## Minimum direct gap and lattice parameter a of crystals of space group I4/m

We consider 6 crystals of space group I4/m. Their minimum direct gap and lattice parameter a were calculated with the unnamed plane-wave code at the r2SCAN+rVV10 level and are listed below.

| crystal | minimum direct gap (eV) | a (Å) |
|---|---|---|
| Sr2ZrTiO6 | 3.163 | 5.625 |
| Mg2ZrTiO6 | 3.257 | 5.414 |
| Ca2ScVO6 | 1.960 | 5.378 |
| Sr2TiSnO6 | 3.667 | 5.581 |
| Ca2ZrTiO6 | 3.375 | 5.491 |
| ZrTiPb2O6 | 2.617 | 5.663 |

ZrTiPb2O6 shows the largest lattice parameter a in the table (5.663 Å), while the smallest belongs to Ca2ScVO6 (5.378 Å). The lattice parameter a does not follow the minimum direct gap in any evident way here.